### Transverse speed of sound, longitudinal speed of sound and density of crystals of space group R3

With rigid-ion Morse in LAMMPS, the transverse speed of sound, longitudinal speed of sound and density were calculated for 18 crystals of space group R3. The table collects the results.

| crystal | transverse speed of sound (km/s) | longitudinal speed of sound (km/s) | density (g/cm³) |
|---|---|---|---|
| ScAl3O6 | 5.289 | 9.98 | 3.998 |
| Sc3AlO6 | 5.129 | 9.54 | 3.929 |
| ScAlO3 | 4.950 | 9.62 | 3.948 |
| AlFe3O6 | 4.780 | 8.74 | 5.256 |
| Mg4SiGeSn2O12 | 4.427 | 8.15 | 5.100 |
| MgTi2NiO6 | 4.315 | 7.99 | 4.353 |
| Mg2ZrSiO6 | 4.217 | 7.86 | 4.163 |
| MgTi2CoO6 | 4.182 | 7.78 | 4.314 |
| SrSc2TiO6 | 4.126 | 7.74 | 4.258 |
| Mg2ZrTiO6 | 4.114 | 7.71 | 4.193 |
| Zn4Si3GeO12 | 4.048 | 7.81 | 5.646 |
| ZrMn2SnO6 | 3.989 | 7.16 | 5.713 |
| Ca2TiSnO6 | 3.926 | 7.27 | 4.426 |
| MnCoSn2O6 | 3.793 | 6.76 | 6.348 |
| ZrTiCo2O6 | 3.485 | 6.66 | 5.198 |
| BaZrFe2O6 | 3.431 | 6.38 | 5.872 |
| Zr2CoNiO6 | 3.281 | 6.47 | 5.540 |
| CaZn5O6 | 2.551 | 5.81 | 5.161 |

A higher density usually comes with a lower transverse speed of sound in this table, with some exceptions. Not every pair follows this. AlFe3O6 has a higher density than Mg2ZrTiO6, 5.256 g/cm³ against 4.193 g/cm³, yet its transverse speed of sound is higher: 4.780 km/s against 4.114 km/s. Likewise, ZrMn2SnO6 has a higher density than CaZn5O6 (5.713 g/cm³ and 5.161 g/cm³, respectively), while its transverse speed of sound is higher than that of CaZn5O6 (3.989 km/s against 2.551 km/s). Similar density (5.100 g/cm³ for Mg4SiGeSn2O12, 5.161 g/cm³ for CaZn5O6) goes here with a clearly different transverse speed of sound (4.427 km/s and 2.551 km/s).